**The maximum zone-centre phonon frequency without LO shift and volume per atom of crystals of space group P-4m2**

The table below lists the maximum zone-centre phonon frequency without LO shift and volume per atom of 8 crystals of space group P-4m2, which I calculated with PET-OMAD-S in UPET.

| crystal | max. phonon at Γ, no LO shift (cm⁻¹) | volume per atom (Å³) |
|---|---|---|
| CdPbSe2 | 161.12 | 33.176 |
| In4Sb3As | 194.37 | 32.935 |
| Rb2Ge2Br3Cl3 | 199.34 | 30.039 |
| K2Ge2Br3Cl3 | 205.53 | 29.707 |
| CsGaCuAs2 | 237.81 | 26.824 |
| Zn4Se3S | 294.63 | 21.541 |
| Li3MgIn4 | 315.66 | 20.879 |
| NbAlO4 | 717.40 | 9.773 |

Sorting the crystals by maximum zone-centre phonon frequency without LO shift gives exactly the reverse of the order by volume per atom, without exception.